### Minimum direct gaps in crystals of three elements, calculated values

The table lists the minimum direct gaps of 16 crystals of three elements, calculated with PBEsol0 in PySCF. The geometries used here had been relaxed with PBE+D3(BJ). The mean atomic mass is derived from the formula alone.

| crystal | structure | minimum direct gap (eV) | mean atomic mass (u) |
|---|---|---|---|
| Li2ICl | P4mm | 6.38 | 44 |
| AlBN2 | P-6m2 | 4.26 | 16 |
| Al4Se3S | P3m1 | 3.69 | 47 |
| WMoS4 | P-6m2 | 2.87 | 68 |
| MoTeSe | P6_3mc | 2.54 | 101 |
| SnSeS | P3m1 | 2.53 | 77 |
| CdHgI4 | C2/m | 2.53 | 137 |
| W2SeS3 | P3m1 | 2.53 | 90 |
| Al2TeSe | R3m | 2.50 | 65 |
| SnSeS | C2/m | 2.22 | 77 |
| AlCuBr4 | Cmmm | 2.02 | 68 |
| In4Se3S | P3m1 | 1.70 | 91 |
| AlAuBr4 | Cmmm | 1.69 | 91 |
| Cd2AsI | P3m1 | 0.98 | 107 |
| In2TeSe | R3m | 0.92 | 109 |
| HgPbSe2 | P-6m2 | 0.72 | 141 |

The largest minimum direct gap is found for Li2ICl and the smallest for HgPbSe2, with 6.38 eV and 0.72 eV. As a rule, the minimum direct gap is smaller where the mean atomic mass is higher, with some exceptions. Compared with AlCuBr4, MoTeSe has the higher mean atomic mass (101 u against 68 u) and still the larger minimum direct gap (2.54 eV against 2.02 eV). The tendency also fails for CdHgI4 compared with In4Se3S. Although CdHgI4 has a higher mean atomic mass, 137 u against 91 u, its minimum direct gap is larger: 2.53 eV against 1.70 eV.